The table lists the band gap and surface energy of 15 films with (11-20) faces. All values were calculated with PBE in GPAW.

| crystal | crystal structure | film | band gap (eV) | surface energy (J/m²) |
|---|---|---|---|---|
| InAgS2(11-20) | R-3m | 7.6 Å | 2.5 | 0.1 |
| ZnTe(11-20) | wurtzite | 8.7 Å | 2.0 | 0.2 |
| CdHg2S3(11-20) | P3m1 | 6.3 Å | 1.1 | 0.3 |
| MgZnSeS(11-20) | P3m1 | 4.0 Å | 3.1 | 0.3 |
| SrSnSe2(11-20) | R-3m | 8.8 Å | 1.6 | 0.4 |
| ZnCuS2(11-20) | P3m1 | 7.5 Å | 0.0 | 0.4 |
| InAlSb2(11-20) | P3m1 | 6.8 Å | 0.5 | 0.4 |
| InPdSn(11-20) | P3m1 | 6.8 Å | 0.0 | 0.6 |
| BeGeAsP(11-20) | R3m | 3.8 Å | 1.2 | 0.6 |
| InCu2Sb(11-20) | P-6m2 | 10.5 Å | 0.0 | 0.7 |
| CdCu2Sn(11-20) | P-6m2 | 8.4 Å | 0.0 | 0.7 |
| Li2ZnSi3(11-20) | P3m1 | 8.1 Å | 0.0 | 0.8 |
| RbLaO2(11-20) | R-3m | 5.6 Å | 1.4 | 0.8 |
| CuPt(11-20) | WC type | 6.8 Å | 0.0 | 1.8 |
| ZrNbN2(11-20) | P-6m2 | 9.2 Å | 0.0 | 2.3 |

The band gap and the surface energy tend to move in opposite directions. A larger band gap mostly goes with a lower surface energy. Compare RbLaO2(11-20) and ZnCuS2(11-20). RbLaO2(11-20) has a larger band gap, 1.4 eV against 0.0 eV. Yet its surface energy is higher, 0.8 J/m² against 0.4 J/m².

The surface energy is highest for ZrNbN2(11-20) (2.3 J/m²) and lowest for InAgS2(11-20) (0.1 J/m²). Among the crystals, 4 contain sulfur. On average, their surface energy is 0.3 J/m². The remaining crystals average 0.8 J/m².